### Table of Young's modulus and transverse speed of sound for crystals that contain lutetium

I ran r2SCAN calculations in GPAW 26.7.0 for 9 crystals that contain lutetium. The table gives their Young's modulus and transverse speed of sound.

```
crystal      structure  Young's modulus (GPa)  transverse speed of sound (km/s)
LuGa3       Cu3Au type                 115.09                             2.273
LuZn         CsCl type                 115.61                             2.191
LuAuSn    half-Heusler                 125.02                             2.076
LuS          rock salt                 134.81                             2.409
LiLuRhSb         F-43m                 141.47                             2.394
LuPd3       Cu3Au type                 163.98                             2.250
LuNiSb    half-Heusler                 169.75                             2.650
LuAl2      cubic Laves                 170.65                             3.281
Lu3TlC           Pm-3m                 192.53                             2.683
```

Lu3TlC has the highest Young's modulus in the table, at 192.53 GPa. LuGa3 has the lowest, at 115.09 GPa. Crystals with a higher transverse speed of sound mostly have a higher Young's modulus as well. It is a tendency, not a strict rule. LuGa3 is one case that doesn't fit. Its transverse speed of sound of 2.273 km/s is higher than the 2.076 km/s of LuAuSn. Its Young's modulus of 115.09 GPa is lower than the 125.02 GPa of LuAuSn. Another exception is LuS compared with LuPd3. LuS has the higher transverse speed of sound, at 2.409 km/s against 2.250 km/s. Its Young's modulus is nonetheless lower, at 134.81 GPa against 163.98 GPa for LuPd3. Similar transverse speed of sound doesn't mean similar Young's modulus here. LuGa3 and LuPd3 have 2.273 km/s and 2.250 km/s for the first, and 115.09 GPa and 163.98 GPa for the second.